Listed are 11 crystals that contain titanium together with their Poisson's ratio, Debye temperature and elastic constant C13. The numbers come from calculations with PET-OMat-S, run in UPET 0.3.1.

\begin{tabular}{lrrr}
\hline
crystal & Poisson's ratio & elastic Debye temperature (K) & C13 (GPa) \\
\hline
TiW2CN2 (P-6m2) & 0.22 & 660.13 & 139 \\
TiNiSi (P-62m) & 0.28 & 551.34 & 133 \\
Ti4CrFe2Ni (R3m) & 0.32 & 451.69 & 131 \\
TiNbCo8W2 (P3m1) & 0.30 & 429.00 & 129 \\
Ti2Pt2SiGe (P-4m2) & 0.32 & 336.25 & 129 \\
ZrTi2CN2 (I4mm) & 0.23 & 780.09 & 127 \\
TiTaN (P3m1) & 0.30 & 444.31 & 124 \\
TiMoSi (P3m1) & 0.40 & 296.81 & 122 \\
ScTiN2 (P4/mmm) & 0.21 & 871.17 & 113 \\
Ti2IrSi2 (P4/mbm) & 0.25 & 499.40 & 99 \\
TiNbMo2O10 (P4mm) & 0.25 & 406.17 & 41 \\
\hline
\end{tabular}

In this table the Debye temperature and the elastic constant C13 show no clear relation to each other. Of all entries, TiW2CN2 has the highest elastic constant C13 (139 GPa) and TiNbMo2O10 has the lowest elastic constant C13 (41 GPa).